## Values of formation energy and band gap for a set of crystals of space group C2/m that contain sulfur

Calculations with PBE in CP2K supplied the formation energy and band gap for the 10 crystals of space group C2/m that contain sulfur listed here. The mean atomic mass is listed for reference. It was not computed. It is fixed by the formula.

| crystal | formation energy (eV/atom) | band gap (eV) | mean atomic mass (u) |
|---|---|---|---|
| ScTaPb2S6 | -0.9591 | 0.63 | 83.3 |
| Pb4SeS3 | -0.5572 | 0.47 | 125.5 |
| TaPb2AsS6 | -0.4565 | 0.39 | 86.3 |
| Sb2As2Te3S3 | -0.0680 | 0.38 | 87.2 |
| Pb6Se5S | -0.5753 | 0.30 | 139.2 |
| Cd5SeS4 | -0.5133 | 0.00 | 76.9 |
| Ca4VPS8 | -1.2167 | 0.00 | 35.6 |
| Ge8Se5S3 | -0.2427 | 0.00 | 67.0 |
| Ba4NbSbS8 | -1.4820 | 0.00 | 72.9 |
| Ge5Se3S2 | -0.2427 | 0.00 | 66.4 |

There is a trend here. As the mean atomic mass goes up, the band gap tends to go up too. Expect some exceptions. Not every pair follows the trend. For Pb6Se5S the mean atomic mass is 139.2 u and the band gap is 0.30 eV. For ScTaPb2S6 they are 83.3 u and 0.63 eV. So Pb6Se5S has the higher mean atomic mass, but its band gap is smaller. Split the table in two. The 4 crystals that contain lead have a mean band gap of 0.45 eV. The others have a mean of 0.06 eV. PBE usually underestimates band gaps compared with measurement.